This entry holds the Young's modulus, elastic constant C13 and volume per atom of 7 crystals of four elements, as calculated with PBEsol in the unnamed code.

```
crystal      structure  Young's modulus (GPa)  C13 (GPa)  volume per atom (Å³)
Cd5HgTe4Se2       P3m1                  36.90       30.6                  32.2
Zn3CdSe2S2        P3m1                  68.53       42.6                  22.1
AlGa2Sb2As        P3m1                  84.47       28.6                  26.8
HfTi2N2O          I4mm                 340.40      117.7                  10.2
WMoSi2Ge2         P4mm                 398.32       96.7                  14.1
TiV2MoN4          P3m1                 572.09      177.2                   9.0
NbW2CN2          P-6m2                 621.44      201.8                  10.3
```

The volume per atom is largest for Cd5HgTe4Se2, with 32.2 Å³, and smallest for TiV2MoN4, with 9.0 Å³. Broadly, a larger volume per atom comes with a lower elastic constant C13 in this table, although the pattern is not strict. For Cd5HgTe4Se2 and AlGa2Sb2As the order is different: Cd5HgTe4Se2 has the larger volume per atom (32.2 Å³ versus 26.8 Å³), while its elastic constant C13 (30.6 GPa) is higher than that of AlGa2Sb2As (28.6 GPa). Taking the 3 crystals that contain nitrogen separately, their mean volume per atom comes to 9.8 Å³, while the others average 23.8 Å³.